# Table of lattice parameter b, volume per atom and formation energy for crystals of space group Pm that contain carbon

Listed below are 13 crystals of space group Pm that contain carbon with their lattice parameter b, volume per atom and formation energy. These are calculated values, obtained with r2SCAN in the unnamed plane-wave code.

<table>
<tr><th>crystal</th><th>b (Å)</th><th>volume per atom (Å³)</th><th>formation energy (eV/atom)</th></tr>
<tr><td>Si4Ge3Pb4C5</td><td>3.50</td><td>18.352</td><td>0.6813</td></tr>
<tr><td>Si4Ge3Sn2Pb2C5</td><td>3.51</td><td>17.671</td><td>0.5574</td></tr>
<tr><td>Si4Ge3Sn3PbC5</td><td>3.51</td><td>17.344</td><td>0.4974</td></tr>
<tr><td>Si2Ge3SnPbC</td><td>3.93</td><td>22.193</td><td>0.3677</td></tr>
<tr><td>Si6GeSn2PbC6</td><td>3.22</td><td>15.715</td><td>0.2591</td></tr>
<tr><td>Si3GeSnC3</td><td>3.21</td><td>14.309</td><td>0.2347</td></tr>
<tr><td>Si7PbC8</td><td>3.15</td><td>11.181</td><td>-0.0309</td></tr>
<tr><td>Si7SnC8</td><td>3.13</td><td>10.983</td><td>-0.1538</td></tr>
<tr><td>HfSi7C8</td><td>3.13</td><td>10.999</td><td>-0.2541</td></tr>
<tr><td>Si7GeC8</td><td>3.10</td><td>10.523</td><td>-0.2656</td></tr>
<tr><td>Ta2WCN2</td><td>2.89</td><td>11.299</td><td>-0.7670</td></tr>
<tr><td>Hf2Ta3NbC6</td><td>3.20</td><td>11.546</td><td>-0.8972</td></tr>
<tr><td>Ta2NbCN2</td><td>2.93</td><td>11.671</td><td>-1.0279</td></tr>
</table>

The formation energy is highest for Si4Ge3Pb4C5 and lowest for Ta2NbCN2, at 0.6813 eV/atom and -1.0279 eV/atom. Crystals with a higher formation energy tend, on the whole, to have a larger lattice parameter b as well.

An exception can be seen in Si4Ge3Pb4C5, whose formation energy (0.6813 eV/atom) is higher than that of Si2Ge3SnPbC (0.3677 eV/atom), while its lattice parameter b (3.50 Å) is smaller than that of Si2Ge3SnPbC (3.93 Å). For Si7GeC8 -0.2656 eV/atom, Si7SnC8 -0.1538 eV/atom, Si7PbC8 -0.0309 eV/atom, in which one element is replaced by the next one down its group, the formation energy rises each time. Taking separately the 3 crystals that contain tantalum, I find a mean formation energy of -0.8974 eV/atom, compared with 0.1893 eV/atom for the other crystals.